### The band gap and volume per atom of crystals that contain barium

For 8 crystals that contain barium, the band gap and volume per atom were computed with PBE in GPAW, and the results appear in the table. Unlike the other columns, the mean atomic mass required no calculation beyond the formula.

| crystal | structure | band gap (eV) | volume per atom (Å³) | mean atomic mass (u) |
|---|---|---|---|---|
| BaSrZrHfO6 | I-4 | 3.6 | 14.56 | 59 |
| Ba2ScTaO6 | Fm-3m | 3.0 | 14.32 | 60 |
| BaAl4PbTe8 | P422 | 1.5 | 34.52 | 105 |
| Ba3BiN | P6_3/mmc | 0.7 | 35.26 | 127 |
| BaAg2SnSe4 | I222 | 0.2 | 29.52 | 98 |
| BaNa2SnO4 | P-6m2 | 0.0 | 18.07 | 46 |
| BaNiS2 | P4/nmm | 0.0 | 21.96 | 65 |
| BaSrTi2Te6 | P-6m2 | 0.0 | 31.70 | 109 |

Crystals with a higher mean atomic mass mostly had a larger volume per atom as well. A counterexample came from Ba2ScTaO6 and BaNa2SnO4: with 60 u the mean atomic mass of Ba2ScTaO6 was higher than the 46 u of BaNa2SnO4, but its volume per atom of 14.32 Å³ was smaller than 18.07 Å³.

For the 3 crystals that contain oxygen, the average volume per atom was 15.65 Å³. The remaining crystals averaged 30.59 Å³. The volume per atom ranged from 14.32 Å³ for Ba2ScTaO6 to 35.26 Å³ for Ba3BiN.

Because PBE usually overestimates volumes slightly, the densities it gives are usually a little low.